**Crystals of the Cu3Au type: lattice parameter a and formation energy**

Let us work through a set of 14 crystals of the Cu3Au type. Their lattice parameter a and formation energy were calculated with SevenNet at the SevenNet-0 level and are listed below.

\begin{tabular}{lrr}
\hline
crystal & a (Å) & formation energy (eV/atom) \\
\hline
La3In & 5.07 & -0.31 \\
HfAg3 & 4.21 & 0.02 \\
LuAl3 & 4.21 & -0.42 \\
MgAg3 & 4.17 & -0.16 \\
LiAl3 & 4.02 & -0.11 \\
AuPt3 & 4.02 & 0.06 \\
TiPd3 & 3.93 & -0.65 \\
TaIr3 & 3.93 & -0.68 \\
TaRh3 & 3.90 & -0.61 \\
TiIr3 & 3.88 & -0.72 \\
MnAl3 & 3.84 & -0.20 \\
Cu3Ge & 3.70 & -0.01 \\
TaCo3 & 3.64 & -0.24 \\
Fe3Si & 3.56 & -0.34 \\
\hline
\end{tabular}

If we sort the crystals by lattice parameter a, the formation energy values come out in no recognisable order. A useful pair to look at is TaRh3 and MnAl3. With a lattice parameter a of 3.90 Å and 3.84 Å they are close, yet the formation energy is -0.61 eV/atom for TaRh3 and -0.20 eV/atom for MnAl3.